## Crystals that contain oxygen and their band gap, effective electron mass and effective hole mass

Here we look at 7 crystals that contain oxygen. For each one, PW91 calculations in SIESTA 5.4.2 gave the band gap, effective electron mass and effective hole mass shown in the table.

```
crystal             band gap (eV)  electron mass (mₑ)  hole mass (mₑ)
Li2Al3AuO6 (C2/m)            2.40                0.71            0.40
VGaO4 (Cmmm)                 0.41                0.70            1.88
TaNbAg2O6 (R3)               1.86                0.68            1.84
CaZrAl2O6 (P4/mmm)           1.72                0.62            0.78
Sr2ScTaO6 (P4/mmm)           1.26                0.44            1.46
Na3ClO (Pm-3m)               2.12                0.36            1.77
Mg2Zn2GeO5 (R3m)             0.76                0.27            4.07
```

Start with the extremes: the band gap is largest for Li2Al3AuO6, at 2.40 eV, and smallest for VGaO4, at 0.41 eV. Crystals with a larger effective hole mass mostly have a smaller band gap. Not every pair follows this. For TaNbAg2O6 and Sr2ScTaO6 the effective hole mass is 1.84 mₑ and 1.46 mₑ, and the band gap is 1.86 eV and 1.26 eV, so TaNbAg2O6 has the larger effective hole mass but the larger band gap. Na3ClO and CaZrAl2O6 also break the trend. Of the two, Na3ClO has the larger effective hole mass, 1.77 mₑ compared with 0.78 mₑ, yet its band gap, 2.12 eV, is larger than that of CaZrAl2O6, 1.72 eV.